# The cohesive energies of selected crystals of two elements, as calculated

What follows is a table of cohesive energies for 12 crystals of two elements, computed with the unnamed plane-wave code at the PBEsol level. The column with the mean atomic mass is taken from the formula of each crystal rather than from the calculations.

```
crystal   structure  cohesive energy (eV/atom)  mean atomic mass (u)
Ta2O5          C2/m                       7.86                  63.1
Ta2O5          Cmmm                       7.86                  63.1
TiS2          P-3m1                       5.55                  37.3
ZrAu2        I4/mmm                       5.39                 161.7
AlB2      AlB2 type                       5.79                  16.2
SeS           Fm-3m                       2.94                  55.5
BSi          P6_3mc                       5.43                  19.4
SnS           Fm-3m                       3.92                  75.4
ZnSe          F-43m                       2.97                  72.2
TeO2     P2_12_12_1                       4.25                  53.2
TiS2          Fd-3m                       5.53                  37.3
WP2          Cmc2_1                       6.15                  81.9
```

There is no evident connection between the mean atomic mass and the cohesive energy of the crystals listed here. Averaged over the 3 crystals that contain oxygen, the cohesive energy is 6.66 eV/atom. For the remaining crystals the mean is 4.85 eV/atom.